Overview of the calculated mean nearest-neighbour distance and formation energy of crystals of space group P3m1

For 10 crystals of space group P3m1, the mean nearest-neighbour distance and formation energy were calculated with LDA. The calculations were performed with VASP 6.6.1, and the results are collected in the table. Mean atomic masses were obtained from the chemical formulas rather than from the calculations. No conclusion about the synthesis of all of these crystals can be drawn from calculations of this type, and some of them have been described only on paper.

```
crystal     mean nearest-neighbour distance (Å)  formation energy (eV/atom)  mean atomic mass (u)
SrMn2BiSb                                2.6962                        0.02                   106
Cu2TeSe                                  2.4310                       -0.04                    83
Al3In3Sb5P                               2.6473                       -0.10                    89
PtSeS                                    2.4335                       -0.47                   102
TiWC                                     2.0926                       -0.52                    81
Zr3HfAl2C2                               2.4408                       -0.72                    66
Nb2W2Se7S                                2.5272                       -0.76                    95
Zn8SeS7                                  2.3025                       -0.86                    52
AlB3PN3                                  1.6681                       -1.04                    17
Hf2TiSe3S3                               2.5133                       -1.43                    82
```

The mean nearest-neighbour distances and mean atomic masses in the table are broadly correlated: crystals with a larger mean nearest-neighbour distance mostly show a higher mean atomic mass. One deviation from the trend is found when Al3In3Sb5P is compared with PtSeS: with a larger mean nearest-neighbour distance (2.6473 Å against 2.4335 Å), Al3In3Sb5P nevertheless has a mean atomic mass that is lower (89 u against 102 u).